Below are the distance to the site's neighbours and change in volume per atom of 13 hafnium-doped crystals that contain antimony. They were calculated with VASP, using PBEsol.

| crystal | crystal structure | defect | mean distance to neighbours (Å) | change in volume (%) |
|---|---|---|---|---|
| LaPd2Sb2 | P4/nmm | Hf-doped, cell of 30 atoms | 3.567 | −0.4 |
| GaIn3Sb4 | P-43m | Hf-doped, cell of 32 atoms | 2.786 | 1.5 |
| YSb | rock salt | Hf-doped, cell of 32 atoms | 2.952 | −1.3 |
| GaIn2Sb3 | P3m1 | Hf-doped, cell of 24 atoms | 2.771 | 0.1 |
| LuNiSb | half-Heusler | Hf-doped, cell of 24 atoms | 2.579 | −1.1 |
| Lu4Sb3P | Pm-3m | Hf-doped, cell of 32 atoms | 2.884 | −1.1 |
| Li2TaSbO6 | R3 | Hf-doped, cell of 40 atoms | 2.056 | 1.1 |
| InSb | Cmcm | Hf-doped, cell of 24 atoms | 3.103 | −1.9 |
| K2AgBiSb2 | P-4m2 | Hf-doped, cell of 24 atoms | 2.798 | −1.1 |
| LaSb | rock salt | Hf-doped, cell of 32 atoms | 3.017 | −2.2 |
| Ga2InSb2As | I-4m2 | Hf-doped, cell of 30 atoms | 2.754 | 0.3 |
| BaSb2O6 | P-31m | Hf-doped, cell of 27 atoms | 2.072 | 0.6 |
| Sb4Te3S3 | P1 | Hf-doped, cell of 30 atoms | 2.717 | 1.0 |

Crystals with a larger distance to the site's neighbours mostly had a smaller change in volume per atom. Hf-doped GaIn3Sb4 and Hf-doped LuNiSb did not follow this tendency. Hf-doped GaIn3Sb4 had the larger distance to the site's neighbours of the two (2.786 Å against 2.579 Å), but its change in volume per atom of 1.5 % was larger than the −1.1 % of Hf-doped LuNiSb. Of all entries, the change in volume per atom of Hf-doped GaIn3Sb4 was largest (1.5 %), and that of Hf-doped LaSb was smallest (−2.2 %).